For 8 point defects in crystals that contain oxygen, the maximum atomic spin moment, change in volume per atom and distance to the site's neighbours were computed with PBEsol using the unnamed plane-wave code, and the results are given in the table.

```
crystal    crystal structure                      defect  max. spin moment of an atom (μB)  change in volume (%)  mean distance to neighbours (Å)
MnHO2                 P2_1/c   N-doped, cell of 32 atoms                             3.035                -2.366                            1.055
LuVO4                 I4_1/a  Ti-doped, cell of 24 atoms                             0.125                 0.768                            1.830
ZrO2                P4_2/nmc  Cd-doped, cell of 48 atoms                             0.186                 0.946                            2.189
Mg3ZnO4                Pm-3m  Cu-doped, cell of 32 atoms                             0.605                 0.087                            2.133
HfO2                P4_2/nmc  Re-doped, cell of 48 atoms                             0.562                -1.060                            1.998
Zn3CoO4                   Pm  Mg-doped, cell of 32 atoms                             2.212                 0.071                            1.970
TiFe2BiO6                 R3  Pb-doped, cell of 40 atoms                             3.589                 6.338                            2.554
Si3GeO8                 Immm  Bi-doped, cell of 48 atoms                             0.134                 4.100                            2.098
```

Of the crystals listed, Pb-doped TiFe2BiO6 has the largest change in volume per atom, at 6.338 %, and N-doped MnHO2 has the smallest, at -2.366 %. A larger change in volume per atom tends to go with a larger distance to the site's neighbours, although the relation is not strict. Against this tendency, the distance to the site's neighbours of Ti-doped LuVO4 is smaller than that of Re-doped HfO2, 1.830 Å as opposed to 1.998 Å, even though Ti-doped LuVO4 has the larger change in volume per atom of the two (0.768 % as opposed to -1.060 %).